**Calculated elastic constant C44, Young's modulus, formation energy and maximum zone-centre phonon frequency without LO shift of crystals of space group R-3m**

The table lists elastic constant C44, Young's modulus, formation energy and maximum zone-centre phonon frequency without LO shift for 14 crystals of space group R-3m. All values were calculated with PET-OMat-S in UPET.

| crystal | C44 (GPa) | Young's modulus (GPa) | formation energy (eV/atom) | max. phonon at Γ, no LO shift (cm⁻¹) |
|---|---|---|---|---|
| Hf2Ta3N5 | 165.46 | 233 | -1.27 | 541.52 |
| ZrTa2Nb2N5 | 154.32 | 215 | -1.10 | 520.34 |
| VAlC2 | 144.57 | 386 | -0.02 | 768.62 |
| GeSn5N8 | 85.18 | 247 | 0.16 | 709.67 |
| TiAlC2 | 78.11 | 237 | -0.11 | 689.48 |
| FeCoNi2 | 76.79 | 222 | 0.00 | 284.14 |
| Ni2PtSi4 | 72.99 | 157 | -0.47 | 365.43 |
| Co3Ge2Se2 | 59.87 | 134 | -0.10 | 364.77 |
| Pb7Se3S4 | 38.59 | 63 | -0.56 | 214.68 |
| Al2Cu5Ag | 31.38 | 85 | -0.12 | 266.77 |
| LiAlS2 | 29.28 | 108 | -1.23 | 460.93 |
| Sn5Bi | 19.74 | 26 | 0.08 | 118.40 |
| SrGaAg2 | 10.77 | 44 | -0.28 | 154.10 |
| SrLi2Ga | 10.01 | 22 | -0.19 | 341.85 |

Sorted by maximum zone-centre phonon frequency without LO shift, the crystals show a mostly rising Young's modulus. A crystal with a higher maximum zone-centre phonon frequency without LO shift usually has a higher Young's modulus. Compare LiAlS2 and FeCoNi2. For LiAlS2, the maximum zone-centre phonon frequency without LO shift is 460.93 cm⁻¹, for FeCoNi2 it is 284.14 cm⁻¹. So the maximum zone-centre phonon frequency without LO shift of LiAlS2 is higher. But the Young's modulus of LiAlS2, 108 GPa, is lower than that of FeCoNi2, 222 GPa. A further exception follows. SrLi2Ga has a higher maximum zone-centre phonon frequency without LO shift than Pb7Se3S4 (341.85 cm⁻¹ against 214.68 cm⁻¹). Its Young's modulus is lower (22 GPa against 63 GPa).